Overview of crystals that contain nickel with calculated mean nearest-neighbour distance, elastic constant C33 and bulk modulus

The values in this table come from rigid-ion Morse calculations in LAMMPS and cover the mean nearest-neighbour distance, elastic constant C33 and bulk modulus of 7 crystals that contain nickel.

```
crystal     structure  mean nearest-neighbour distance (Å)  C33 (GPa)  bulk modulus (GPa)
Mn2NiO3         P-3m1                                 2.17      264.5               146.5
MgNi2O3         P-3m1                                 2.10      334.9               184.5
NiSnO3            R3c                                 2.02      310.0               187.1
ZrTiNi2O6          R3                                 1.98      242.8               163.6
Mg4Zn3NiO8       P3m1                                 1.97      141.5               132.7
Zn5NiO6          P3m1                                 1.96      171.9               149.7
Ti2ZnNiO6          R3                                 1.92      282.6               170.4
```

NiSnO3 has the highest bulk modulus in the table, at 187.1 GPa, and Mg4Zn3NiO8 the lowest, at 132.7 GPa. Ranking the crystals by bulk modulus and by elastic constant C33 gives broadly similar orders, with a higher bulk modulus usually meaning a higher elastic constant C33. The tendency does not hold between NiSnO3 and MgNi2O3: the bulk modulus is 187.1 GPa for NiSnO3 and 184.5 GPa for MgNi2O3, but the elastic constant C33 is 310.0 GPa for NiSnO3 and 334.9 GPa for MgNi2O3, so NiSnO3 has the lower elastic constant C33. The 3 crystals that contain zinc have a mean bulk modulus of 150.9 GPa, the others a mean of 170.4 GPa.